### Computed values of density and effective hole mass for crystals of 5 elements

The table lists the density and effective hole mass of 13 crystals of 5 elements, as calculated with PBEsol in VASP.

<table>
<tr><th>crystal</th><th>structure</th><th>density (g/cm³)</th><th>hole mass (mₑ)</th></tr>
<tr><td>Cs2SnPbBrCl5</td><td>P4/mmm</td><td>3.985</td><td>0.10</td></tr>
<tr><td>Zn2Cd2TeSe2S</td><td>P3m1</td><td>5.414</td><td>0.19</td></tr>
<tr><td>Ba2Ca2BiAsS</td><td>I4mm</td><td>4.797</td><td>0.20</td></tr>
<tr><td>MnCdCu4Si2Se8</td><td>Pm</td><td>5.348</td><td>0.24</td></tr>
<tr><td>CuAgHgSiS4</td><td>I-4</td><td>5.436</td><td>0.29</td></tr>
<tr><td>CaMgInAgSe4</td><td>I-4</td><td>4.371</td><td>0.58</td></tr>
<tr><td>BaHfTiSnO6</td><td>F-43m</td><td>7.329</td><td>0.82</td></tr>
<tr><td>Cd4Si2GeSnN8</td><td>P1</td><td>6.461</td><td>1.20</td></tr>
<tr><td>Ti2SiGeN4O2</td><td>P1</td><td>3.210</td><td>1.78</td></tr>
<tr><td>TiFePbBiO6</td><td>Imm2</td><td>7.779</td><td>1.99</td></tr>
<tr><td>LaScTaNbO8</td><td>P1</td><td>6.625</td><td>2.00</td></tr>
<tr><td>Ca2Ag3AuSi2S8</td><td>P2</td><td>4.587</td><td>2.07</td></tr>
<tr><td>NbAlSiGeO8</td><td>I-4m2</td><td>4.754</td><td>2.38</td></tr>
</table>

For these crystals, the effective hole mass cannot be judged from the density, as no clear trend is seen. Although Ba2Ca2BiAsS and NbAlSiGeO8 have almost equal densities, 4.797 g/cm³ and 4.754 g/cm³, their effective hole masses are clearly different, at 0.20 mₑ and 2.38 mₑ.